We have now completed PBEsol calculations in the unnamed plane-wave code for 10 mercury-doped crystals, and the table below gives the resulting gap between filled and empty levels, change in volume per atom, distance to the site's neighbours and substitution energy for each of them.

```
crystal       crystal structure                      defect  gap between filled and empty levels (eV)  change in volume (%)  mean distance to neighbours (Å)  substitution energy (eV)
BeCdGe2P4                   I-4  Hg-doped, cell of 40 atoms                                      0.86                −0.035                            2.481                      0.33
CdSiAs2                   I-42d  Hg-doped, cell of 40 atoms                                      0.51                 0.075                            2.628                      0.39
AlGaIn2Sb3As                 Cm  Hg-doped, cell of 32 atoms                                      0.00                −0.607                            2.717                      0.68
ZnSiP2                    I-42d  Hg-doped, cell of 40 atoms                                      1.18                 1.098                            2.488                      0.94
ZnAg2SiS4                    Pc  Hg-doped, cell of 32 atoms                                      1.42                 1.773                            2.519                      1.31
Ga5As4P                      Cm  Hg-doped, cell of 30 atoms                                      0.00                 1.202                            2.570                      1.48
Al2In5P7                    R3m  Hg-doped, cell of 42 atoms                                      0.00                 0.694                            2.556                      1.85
Al6GaP7                      Cm  Hg-doped, cell of 42 atoms                                      0.00                 0.771                            2.502                      2.30
ZnMoO4                     P2/c  Hg-doped, cell of 24 atoms                                      1.86                 4.906                            2.275                      2.80
AlAgS2                     P3m1  Hg-doped, cell of 36 atoms                                      0.00                 1.993                            2.656                      3.56
```

As the gap between filled and empty levels becomes larger, the distance to the site's neighbours generally becomes smaller, though a few crystals may depart from this pattern. This tendency does not hold everywhere. Hg-doped CdSiAs2 has a larger gap between filled and empty levels than Hg-doped Al6GaP7 (0.51 eV against 0.00 eV), yet its distance to the site's neighbours of 2.628 Å is larger than the 2.502 Å of Hg-doped Al6GaP7. Likewise, Hg-doped ZnAg2SiS4 does not follow the pattern when set beside Hg-doped BeCdGe2P4. Its gap between filled and empty levels is larger (1.42 eV compared with 0.86 eV), while its distance to the site's neighbours is larger (2.519 Å compared with 2.481 Å). If we group together the 3 crystals that contain zinc, their mean gap between filled and empty levels comes to 1.49 eV, while the other crystals average 0.20 eV.

The defects are neutral, and their energies refer to atoms exchanged with the pure elements.